This memo reports band gap, formation energy and density for 13 crystals of space group C2/m. All values come from PBEsol calculations in VASP 6.6.1.

<table>
<tr><th>crystal</th><th>band gap (eV)</th><th>formation energy (eV/atom)</th><th>density (g/cm³)</th></tr>
<tr><td>Pb7TeSe6</td><td>0.2</td><td>-0.5110</td><td>8.368</td></tr>
<tr><td>In4Cu</td><td>0.0</td><td>0.0784</td><td>7.764</td></tr>
<tr><td>Y3In4N7</td><td>1.2</td><td>-0.7404</td><td>7.346</td></tr>
<tr><td>Cd2TeS</td><td>0.0</td><td>-0.3587</td><td>6.798</td></tr>
<tr><td>CaYbMg4Bi4</td><td>0.5</td><td>-0.5836</td><td>6.543</td></tr>
<tr><td>Sr2MgTeO6</td><td>2.7</td><td>-2.4392</td><td>5.652</td></tr>
<tr><td>Li5ReO6</td><td>2.2</td><td>-2.0297</td><td>5.127</td></tr>
<tr><td>Fe2Sb2O7</td><td>0.0</td><td>-1.1458</td><td>5.112</td></tr>
<tr><td>Be3CdF8</td><td>5.2</td><td>-2.7150</td><td>4.404</td></tr>
<tr><td>Li2AlGaO4</td><td>4.7</td><td>-2.4462</td><td>4.282</td></tr>
<tr><td>TiO2</td><td>2.8</td><td>-3.1631</td><td>3.732</td></tr>
<tr><td>BaSr3Li4P4</td><td>1.1</td><td>-0.9840</td><td>3.416</td></tr>
<tr><td>Li4MgGeO4</td><td>0.4</td><td>-1.7234</td><td>3.371</td></tr>
</table>

In general, where the band gap is larger, the formation energy is lower. The trend fails for Y3In4N7 against Li4MgGeO4: Y3In4N7 leads in band gap (1.2 eV against 0.4 eV), but its formation energy is higher (-0.7404 eV/atom against -1.7234 eV/atom). The tendency also fails for CaYbMg4Bi4 relative to Fe2Sb2O7. The band gap of CaYbMg4Bi4 is larger, at 0.5 eV against 0.0 eV, but its formation energy is higher, at -0.5836 eV/atom against -1.1458 eV/atom.